Maximum gap near the Fermi level and change in volume per atom of bromine-doped crystals

Using PBE as implemented in GPAW 26.7.0, the maximum gap near the Fermi level and change in volume per atom of 8 bromine-doped crystals were calculated. The results are shown below.

```
crystal    crystal structure                                                               defect  max. gap near the Fermi level (eV)  change in volume (%)
CsRbCl2O6                R3m                                           Br-doped, cell of 30 atoms                                4.59                   0.5
LiCl                wurtzite                                           Br-doped, cell of 48 atoms                                5.74                   0.9
Li2S                    Immm  Br-doped, +3.6% biaxial strain in the (110) plane, cell of 24 atoms                                2.95                   1.3
NaScCl4                 Pbcn                                           Br-doped, cell of 24 atoms                                3.50                   1.3
NaBiCl2F2               P4mm                                           Br-doped, cell of 24 atoms                                2.62                   1.4
Zn3CdSe4                Pmm2  Br-doped, +1.2% biaxial strain in the (100) plane, cell of 32 atoms                                0.76                   1.5
AlCuS2                 I-42d                                           Br-doped, cell of 32 atoms                                1.06                   2.6
KNaLi2Se2               P4mm                                           Br-doped, cell of 24 atoms                                1.86                   6.2
```

Of all entries, Br-doped CsRbCl2O6 has the smallest change in volume per atom at 0.5 %, and Br-doped KNaLi2Se2 the largest at 6.2 %. The change in volume per atom and the maximum gap near the Fermi level tend to move in opposite directions: a larger change in volume per atom usually comes with a smaller maximum gap near the Fermi level. For Br-doped KNaLi2Se2 (change in volume per atom 6.2 %, maximum gap near the Fermi level 1.86 eV) and Br-doped Zn3CdSe4 (change in volume per atom 1.5 %, maximum gap near the Fermi level 0.76 eV), the tendency fails: the larger change in volume per atom belongs to Br-doped KNaLi2Se2, yet its maximum gap near the Fermi level is larger. Among the 4 crystals that contain chlorine, the change in volume per atom averages 1.0 %, while the others average 2.9 %.